### Table of crystals that contain carbon with their computed volume per atom and density

The table below lists 11 crystals that contain carbon with their volume per atom and density. All of these values come from PET-OMAD-S calculations run in UPET.

```
crystal              volume per atom (Å³)  density (g/cm³)
TaNbW2CN3 (P4mm)                     10.4           13.882
Ta4VC5 (R-3m)                        10.5           13.185
NbWCN (R3m)                          10.6           11.893
Hf2Ti2CN (Pm)                        14.0            9.479
Hf2Al3C4 (P6_3/mmc)                  11.6            7.708
Ta2VSi3C6 (P3m1)                     11.7            6.704
PbCN2 (R-3m)                         17.2            5.981
VInC2 (P6_3mc)                       13.6            5.800
SrTe2C2N2 (C2/c)                     23.0            4.069
Mg3TeC (Pm-3m)                       17.8            3.970
Si2GeC (R3m)                         15.0            3.891
```

Roughly speaking, the crystals with the higher density are the ones with the smaller volume per atom, though there are exceptions. One pair that breaks the pattern is Hf2Ti2CN and Ta2VSi3C6. The density of Hf2Ti2CN is 9.479 g/cm³ and that of Ta2VSi3C6 is 6.704 g/cm³, yet the volume per atom of Hf2Ti2CN, 14.0 Å³, is larger than the 11.7 Å³ of Ta2VSi3C6. The mean atomic mass of Hf2Ti2CN is 79.79 u, against 47.43 u for Ta2VSi3C6. That is why Hf2Ti2CN is denser even though its atoms take up more room, since density is just mean atomic mass divided by volume per atom.